For each of 13 point defects in crystals that contain nickel, we calculated the outward shift of the neighbours and defect formation energy with MACE-MPA-0, using MACE 0.3.16, and the results are collected in the table below.

| crystal | crystal structure | defect | mean outward shift of neighbours (Å) | defect formation energy (eV) |
|---|---|---|---|---|
| Ni2AuSn | Heusler | Au vacancy, cell of 31 atoms | -0.076 | 0.8 |
| ScNiSb | half-Heusler | Sb-on-Sc antisite, cell of 48 atoms | -0.053 | 3.1 |
| Co3NiSi8 | Cmmm | Co vacancy (site 2 of 2), cell of 23 atoms | -0.040 | 2.9 |
| AlNi | R-3m | Al vacancy, cell of 31 atoms | -0.039 | 0.8 |
| Ni3Pb2S2 | R-3m | S vacancy, cell of 27 atoms | -0.021 | 2.4 |
| NbNi3 | Pmmn | Ni vacancy (site 1 of 2), cell of 31 atoms | -0.016 | 1.7 |
| Ti2NiRuSi2 | R-3m | Ru-on-Si antisite, cell of 24 atoms | -0.014 | 0.5 |
| SrNi2Ge | P6_3/mmc | Sr vacancy, cell of 31 atoms | -0.005 | 2.6 |
| LiAlNi4Se8 | F-43m | Ni vacancy, cell of 27 atoms | 0.014 | 1.6 |
| Co3Ni3P4 | Pmm2 | P-on-Co antisite (site 2 of 2), cell of 30 atoms | 0.033 | 2.2 |
| NiPdSi2 | Pmn2_1 | Si-on-Ni antisite, cell of 32 atoms | 0.062 | 2.2 |
| NiSbS | P2_13 | Sb-on-S antisite, cell of 24 atoms | 0.112 | 1.0 |
| LaNi2P2 | I4/mmm | P vacancy, cell of 24 atoms | 0.303 | 2.3 |

The defect formation energy and the outward shift of the neighbours seem to vary independently in this set of crystals, with no clear pattern linking them.

The defects are taken as neutral. Their energies are given for atoms exchanged with the pure elements.